Table of mean nearest-neighbour distance, surface energy, density of states near the Fermi level and work function for films that contain zinc

For 8 films that contain zinc, the mean nearest-neighbour distance, surface energy, density of states near the Fermi level and work function were computed with LDA, using VASP 6.6.1. The results are given in the table.

| crystal | crystal structure | film | mean nearest-neighbour distance (Å) | surface energy (J/m²) | DOS within 0.2 eV of the Fermi level (states/eV per atom) | work function (eV) |
|---|---|---|---|---|---|---|
| ZnPd(11-20) | R-3m | 8.5 Å | 2.528 | 1.690 | 0.367 | 4.876 |
| ZnCu3(11-20) | R-3m | 5.1 Å | 2.417 | 1.803 | 0.384 | 4.623 |
| ZnCu(11-20) | R-3m | 3.9 Å | 2.467 | 1.663 | 0.446 | 4.347 |
| ZnGaNiBi(11-20) | P3m1 | 6.1 Å | 2.424 | 0.885 | 0.554 | 4.715 |
| MnZn2Ni(110) | P4/mmm | 7.4 Å | 2.432 | 2.053 | 0.727 | 4.750 |
| Zr4ZnPt(100) | C2/m | 21.4 Å | 2.803 | 2.250 | 1.009 | 4.245 |
| LaDyZnCd(110) | F-43m | 5.2 Å | 2.955 | 0.974 | 3.256 | 3.376 |
| TmZn(110) | CsCl type | 4.9 Å | 2.857 | 1.116 | 5.396 | 3.376 |

- The density of states near the Fermi level and the work function tend to move in opposite directions here: a higher density of states near the Fermi level usually comes with a smaller work function.
- MnZn2Ni(110) and ZnCu3(11-20) go against this trend. MnZn2Ni(110) has the higher density of states near the Fermi level of the two (0.727 states/eV per atom against 0.384 states/eV per atom), yet its work function (4.750 eV) is larger than that of ZnCu3(11-20) (4.623 eV).
- The density of states near the Fermi level is highest for TmZn(110) (5.396 states/eV per atom) and lowest for ZnPd(11-20) (0.367 states/eV per atom).